For each of 10 crystals that contain palladium, the net spin moment per atom, density of states near the Fermi level and degree of spin polarisation near the Fermi level were calculated with PW91, using SIESTA, and are entered in the table. The crystal structures used here come from relaxations done with PBE.

| crystal | net moment per atom (μB) | DOS within 0.2 eV of the Fermi level (states/eV per atom) | degree of spin polarisation (%) |
|---|---|---|---|
| Co3Ni2Pd2 (R3m) | 1.031 | 1.318 | 73.84 |
| CoPd (Fd-3m) | 1.068 | 1.132 | 74.00 |
| MnPd2Sb (Heusler) | 1.096 | 0.380 | 12.62 |
| FeNiPdPt (Pmmm) | 1.194 | 0.796 | 56.18 |
| Co5Pd3 (P-6m2) | 1.204 | 1.055 | 58.60 |
| Fe2Ni3Pd2Ru (Pmm2) | 1.216 | 0.949 | 16.10 |
| Co4Pd (Immm) | 1.452 | 1.091 | 74.13 |
| FeCo2Pd (P4mm) | 1.658 | 0.855 | 63.90 |
| MnFePd2 (Pmmm) | 1.936 | 0.796 | 64.30 |
| Fe2CoPd (P4/mmm) | 1.963 | 0.639 | 55.82 |

Of all entries, Co3Ni2Pd2 shows the highest density of states near the Fermi level (1.318 states/eV per atom) and MnPd2Sb the lowest (0.380 states/eV per atom). Most crystals with a higher degree of spin polarisation near the Fermi level have a higher density of states near the Fermi level too, but the trend is not strict. MnFePd2 goes against this: its degree of spin polarisation near the Fermi level is higher than that of Fe2Ni3Pd2Ru (64.30 % against 16.10 %), yet its density of states near the Fermi level of 0.796 states/eV per atom is lower than the 0.949 states/eV per atom of Fe2Ni3Pd2Ru.